## Formation energies for crystals that contain phosphorus

VASP 6.6.1 was used with PBE to calculate the formation energies of the 16 crystals that contain phosphorus tabulated below. Unlike the other columns, the mean atomic mass comes straight from the composition and involves no calculation of the crystal.

\begin{tabular}{lrrr}
\hline
crystal & structure & formation energy (eV/atom) & mean atomic mass (u) \\
\hline
FeNi2PO6 & R3 & -1.215 & 30.02 \\
Al6AsP5 & P31m & -0.601 & 32.64 \\
CrSi3P3 & P2\_1 & -0.139 & 32.74 \\
K3PS4 & I-42m & -0.904 & 34.56 \\
Al4SbP3 & Cm & -0.462 & 40.33 \\
Al4As3P & Cc & -0.519 & 45.46 \\
Al3Ga2SbP4 & Cm & -0.424 & 46.60 \\
CrFe3P2 & Pm & -0.504 & 46.91 \\
ScTaP2Cl2 & R-3m & -0.457 & 59.79 \\
Ag3PS4 & I-42m & -0.178 & 60.35 \\
Mn12Tl2Ni9P6 & Fm-3m & -0.205 & 61.45 \\
ZnSiSbP & R3m & 0.115 & 61.55 \\
Zr4HfP3C2 & R-3m & -1.142 & 66.03 \\
Cu3BiP2Cl2 & Fmm2 & -0.137 & 66.56 \\
Tm2Ni7AsP3 & Pmn2\_1 & -0.822 & 70.50 \\
Tm2Ni2Pt6P & Amm2 & -0.829 & 150.61 \\
\hline
\end{tabular}

Within this table, mean atomic mass and formation energy show no clear relationship. Zr4HfP3C2 and Cu3BiP2Cl2 have nearly the same mean atomic mass (66.03 u and 66.56 u) but clearly different values of formation energy (-1.142 eV/atom and -0.137 eV/atom).